Below are the volume per atom and density of 9 crystals of the Cu3Au type. None of these numbers are measured. They come from LDA calculations done in the unnamed code. The average atomic mass is just a consequence of the composition, so it is not an output of the calculations.

```
crystal,mean atomic mass (u),volume per atom (Å³),density (g/cm³)
AlCu3,54,11.56,7.82
Cu3Pd,74,11.78,10.47
TiPd3,92,14.08,10.83
ScPd3,91,14.86,10.18
Ti3Zn,52,14.94,5.81
TiAl3,32,14.96,3.58
LiGa3,54,15.25,5.88
ScGa3,64,15.99,6.60
Ca3Lu,74,34.39,3.56
```

Of all the entries, Ca3Lu comes out with the largest volume per atom (34.39 Å³) and AlCu3 with the smallest (11.56 Å³). Crystals with a higher density tend to have a smaller volume per atom, though this is a tendency rather than a strict rule. The trend does not hold everywhere. TiPd3 has a higher density than AlCu3 (10.83 g/cm³ vs. 7.82 g/cm³), and still its volume per atom (14.08 Å³) is larger than that of AlCu3 (11.56 Å³). TiPd3 has the larger volume per atom, yet it is the denser of the two. The reason is that its atoms are heavier on average: 92 u against 54 u for AlCu3. Density is mean atomic mass over volume per atom, so the heavier atoms more than make up for the extra room.